Computed distance to the site's neighbours and change in volume per atom across point defects in crystals that contain tin

The table below lists the distance to the site's neighbours and change in volume per atom of 17 point defects in crystals that contain tin, calculated with LDA in GPAW.

| crystal | crystal structure | defect | mean distance to neighbours (Å) | change in volume (%) |
|---|---|---|---|---|
| SnPbSe2 | R-3m | In-doped, cell of 28 atoms | 2.97 | -0.35 |
| Ge3Sn | P3m1 | 25% P | 2.42 | -3.37 |
| SiGe2Sn | P-4m2 | 12.5% Sb | 2.63 | 0.75 |
| Sn2SeS3 | Cm | 16.7% As | 2.69 | -3.17 |
| SnO2 | rutile | 25% N, +3% biaxial strain in the (001) plane | 2.10 | 1.95 |
| Ge2SnTe2Se | P3m1 | Sb-doped, cell of 24 atoms | 3.04 | 1.12 |
| AgAuPd4Sn4 | Pm | 25% Sb | 2.87 | 0.72 |
| Si2GeSn | Pmma | 12.5% As | 2.56 | -0.90 |
| Si4Ge5Sn | Cm | B-doped, cell of 30 atoms | 2.11 | -2.92 |
| ZrSnSe4 | P-3m1 | 25% In | 2.73 | -0.48 |
| HfSnS4 | P3m1 | 25% P | 2.66 | -1.97 |
| AuSn | NiAs type | 25% Cu | 2.67 | -5.22 |
| SiGeSn2 | Pmm2 | 12.5% As, +0.5% biaxial strain in the (001) plane | 2.63 | -1.01 |
| Ge7Sn | P3m1 | Sb-doped, cell of 32 atoms | 2.64 | 1.93 |
| Si2Ge3Sn | P3m1 | 25% B | 2.23 | -6.47 |
| Si3Ge3Sn2 | P3m1 | Mn-doped, cell of 32 atoms | 2.38 | -0.27 |
| Sn4Te3Se | C2/m | 25% Al | 2.84 | -6.25 |

The largest distance to the site's neighbours in the table belongs to Sb-doped Ge2SnTe2Se (3.04 Å), the smallest to SnO2 with 25% N (2.10 Å). In this set, knowing the distance to the site's neighbours of a crystal says little about its change in volume per atom.